Crystals that contain barium compared by band gaps

For 10 crystals that contain barium, the band gaps were calculated with PBE0@PBE in GPAW 26.7.0. The results are listed in the table below. The structures were not relaxed with the method used here but were obtained earlier with PBE. Unlike the calculated properties, the mean atomic mass requires nothing beyond the formula.

```
crystal	band gap (eV)	mean atomic mass (u)
BaNa2MgPNO8 (P3)	7.3	27.2
BaCaZr2O6 (Amm2)	6.0	45.6
Ba2SrZr3O9 (P-3m1)	5.7	52.0
BaLaGaO4 (I4mm)	5.6	58.6
Ba4H3Cl4F (I-42m)	5.6	59.4
BaLi2SnSe4 (I-42m)	3.2	73.2
BaCd2P2 (P-3m1)	2.0	84.8
BaHgO2 (R-3m)	4.6	92.5
BaCdBiF (P4/nmm)	1.4	119.4
BaI2 (Pnma)	5.2	130.4
```

- Of the crystals listed, BaNa2MgPNO8 has the largest band gap, 7.3 eV, and BaCdBiF has the smallest, 1.4 eV.
- Crystals with a larger band gap tend to have a lower mean atomic mass.
- Compare BaI2 (band gap 5.2 eV, mean atomic mass 130.4 u) with BaCd2P2 (band gap 2.0 eV, mean atomic mass 84.8 u). The band gap is larger for BaI2, but the mean atomic mass is higher, contrary to the tendency.
- Of the crystals in the table, 5 contain oxygen. Their mean band gap is 5.8 eV, against 3.5 eV for the remaining crystals.

Such calculations leave open whether all these crystals can be made. Several of them exist only on paper.